**Computed Poisson's ratio and mean nearest-neighbour distance for crystals that contain scandium**

The following table contains calculated values of the Poisson's ratio and mean nearest-neighbour distance for 11 crystals that contain scandium. The calculations were performed in Quantum ESPRESSO with PBEsol.

| crystal | structure | Poisson's ratio | mean nearest-neighbour distance (Å) |
|---|---|---|---|
| ScPt | CsCl type | 0.37 | 2.821 |
| Sc2InN3 | I-4m2 | 0.36 | 2.102 |
| LaScO3 | P-6m2 | 0.36 | 2.208 |
| Sc2AlN3 | P3m1 | 0.35 | 1.990 |
| LiScPd2 | P4/mmm | 0.32 | 2.720 |
| ScAuSn | half-Heusler | 0.29 | 2.778 |
| LaScAs2 | P4/mmm | 0.25 | 2.897 |
| Sc2AsP | P4/mmm | 0.24 | 2.666 |
| Sc2AlInN4 | R3m | 0.24 | 2.184 |
| Sc2InN3 | Immm | 0.24 | 2.221 |
| ScAl5N6 | C2/m | 0.19 | 2.007 |

From these data, no systematic connection between Poisson's ratio and mean nearest-neighbour distance can be identified. Of the crystals in the table, LaScAs2 has the largest mean nearest-neighbour distance, at 2.897 Å, and Sc2AlN3 has the smallest, at 1.990 Å.